Calculated density of states near the Fermi level and work function of films that contain ruthenium

The following table contains the density of states near the Fermi level and work function of 18 films that contain ruthenium. These values were obtained by calculation with r2SCAN, run in VASP 6.6.1.

| crystal | crystal structure | film | DOS within 0.2 eV of the Fermi level (states/eV per atom) | work function (eV) |
|---|---|---|---|---|
| RuO2(100) | rutile | 8.9 Å | 0.51 | 5.8 |
| TiRuO4(010) | Cmmm | 6.6 Å | 0.07 | 5.7 |
| NiPtRu2(110) | Pmmm | 8.7 Å | 1.48 | 5.3 |
| PtRu5(010) | Pmmn | 19.3 Å | 1.03 | 5.2 |
| NiRu(110) | P4/mmm | 10.9 Å | 1.38 | 4.9 |
| Ta5RuW4(110) | P4/mmm | 6.8 Å | 0.96 | 4.8 |
| AlRu2W(110) | Heusler | 6.4 Å | 0.50 | 4.8 |
| PtRu3(100) | Imm2 | 5.4 Å | 1.41 | 4.8 |
| TaVRu2(110) | P4/mmm | 8.3 Å | 1.02 | 4.8 |
| TiAl5Ru6(010) | Cmmm | 6.3 Å | 0.83 | 4.7 |
| Rh2Ru5(100) | C2/m | 4.4 Å | 1.48 | 4.7 |
| VRu(110) | CsCl type | 16.8 Å | 1.33 | 4.6 |
| V2Ru3Ge2(11-20) | R3m | 10.4 Å | 0.48 | 4.5 |
| RuSn2(100) | I4/mcm | 9.5 Å | 0.73 | 4.4 |
| Ru2Si(100) | Pnma | 5.2 Å | 0.94 | 4.3 |
| RuMo(11-20) | WC type | 6.8 Å | 1.12 | 4.1 |
| Al6CuRu2(100) | C2/m | 16.7 Å | 0.31 | 4.0 |
| Al3Ru2(101) | I4/mmm | 6.0 Å | 0.46 | 3.9 |

No crystal in the table exceeded RuO2(100) in work function (5.8 eV), and none fell below Al3Ru2(101) (3.9 eV). The values did not reveal any clear connection between the density of states near the Fermi level and the work function. A mean work function of 4.3 eV was found for the 4 crystals that contain aluminium, against 4.8 eV for the rest.